This table gives calculated values of the maximum shift of a host atom and defect formation energy for 13 point defects in crystals that contain bromine. The calculations used MACE-MPA-0 and were carried out in MACE.

```
crystal,crystal structure,defect,max. shift of a host atom (Å),defect formation energy (eV)
Mg2AsBr,R3m,"Br vacancy, cell of 27 atoms",0.70,3.2
Na3GdBr6,R3,"Na vacancy (site 2 of 3), cell of 29 atoms",0.34,2.8
RbKIBr,P4/mmm,"Br vacancy, cell of 31 atoms",0.38,3.3
CsPbBr3,I4/mcm,"Pb vacancy, cell of 29 atoms",0.78,3.0
CsKBr2,R-3m,"Cs-on-K antisite, cell of 28 atoms",0.17,0.0
Cs2Rb2BrCl3,Pmm2,"Cs vacancy (site 2 of 2), +0.8% biaxial strain in the (100) plane, cell of 31 atoms",0.23,3.0
Na4BrCl3,Immm,"Cl vacancy (site 1 of 2), −0.75% biaxial strain in the (100) plane, cell of 31 atoms",0.14,3.7
Tl3Br2Cl,P-6m2,"H interstitial, −2.4% biaxial strain in the (0001) plane, cell of 25 atoms",0.31,1.5
LiBr,I4/mmm,"H interstitial, +2% biaxial strain in the (001) plane, cell of 33 atoms",0.12,2.3
K2PtBr4,P4/mmm,"Pt vacancy, +2.4% biaxial strain in the (001) plane, cell of 27 atoms",0.60,1.5
K3BrCl2,P-3m1,"Br vacancy, cell of 35 atoms",0.38,2.9
InBiBr6,–,"Bi-on-In antisite, sheet, cell of 32 atoms",0.17,0.2
CsAuBr3,I4/mmm,"Au vacancy (4-fold site), cell of 29 atoms",0.66,0.9
```

Within this table, the maximum shift of a host atom and the defect formation energy show no clear relation to each other. The largest maximum shift of a host atom in the table belongs to the Pb vacancy in CsPbBr3, with 0.78 Å. The smallest maximum shift of a host atom is that of the H interstitial in LiBr, with 0.12 Å. The defect energies apply to neutral defects and are referenced to atoms exchanged with the pure elements.